Worked example: lattice parameter a, effective electron mass and band gap of crystals of space group I-4

Here 6 crystals of space group I-4 are compared by their lattice parameter a, effective electron mass and band gap, each value calculated with optB88-vdW as implemented in VASP 6.6.1.

| crystal | a (Å) | electron mass (mₑ) | band gap (eV) |
|---|---|---|---|
| GeCO4 | 4.47 | 0.642 | 4.13 |
| Al4SeC2S | 5.13 | 0.325 | 1.59 |
| Ga4SeC2S | 5.20 | 0.212 | 1.47 |
| In4SeC2S | 5.69 | 0.035 | 0.30 |
| AlInCu2Te4 | 6.19 | 0.050 | 0.41 |
| NaGa2AgTe4 | 6.68 | 0.091 | 0.60 |

- Lattice parameter a and band gap tend to move in opposite directions here, a larger lattice parameter a mostly coming with a smaller band gap.
- Compare NaGa2AgTe4 with In4SeC2S. With 6.68 Å against 5.69 Å, NaGa2AgTe4 has the larger lattice parameter a, and still its band gap is larger: 0.60 eV against 0.30 eV.
- Reading down the column, NaGa2AgTe4 has the largest lattice parameter a, 6.68 Å, and GeCO4 the smallest, 4.47 Å.